# Listing of band gaps for crystals of space group C2

We calculate band gaps for 11 crystals of space group C2 with LDA, using GPAW, and list them below. The geometries are those relaxed beforehand with r2SCAN. Unlike the other values, the mean atomic mass follows directly from the formula.

<table>
<tr><th>crystal</th><th>band gap (eV)</th><th>mean atomic mass (u)</th></tr>
<tr><td>ZrSi2GeO8</td><td>4.50</td><td>29.00</td></tr>
<tr><td>Sc2In2N3F3</td><td>1.66</td><td>41.86</td></tr>
<tr><td>Sn4TeSeS6</td><td>1.37</td><td>72.81</td></tr>
<tr><td>TiSeS</td><td>1.12</td><td>52.97</td></tr>
<tr><td>ZnHgPbS3</td><td>0.53</td><td>94.89</td></tr>
<tr><td>Sc2In2P3F3</td><td>0.35</td><td>46.95</td></tr>
<tr><td>Sc2In2As3F3</td><td>0.20</td><td>60.13</td></tr>
<tr><td>Ge7Sn5</td><td>0.00</td><td>91.83</td></tr>
<tr><td>Co4RuMo3</td><td>0.00</td><td>78.08</td></tr>
<tr><td>Cu4AuSn</td><td>0.00</td><td>94.98</td></tr>
<tr><td>Sc2In2Sb3F3</td><td>0.00</td><td>74.18</td></tr>
</table>

The band gap declines through the series Sc2In2N3F3 1.66 eV, Sc2In2P3F3 0.35 eV, Sc2In2As3F3 0.20 eV, Sc2In2Sb3F3 0.00 eV, one group step at a time. Crystals with a larger band gap tend to have a lower mean atomic mass. Exceptions exist, among them Sn4TeSeS6 and Sc2In2P3F3. The band gap of Sn4TeSeS6 is larger (1.37 eV versus 0.35 eV), while its mean atomic mass is higher (72.81 u versus 46.95 u).

Calculations with LDA usually give band gaps smaller than experiment.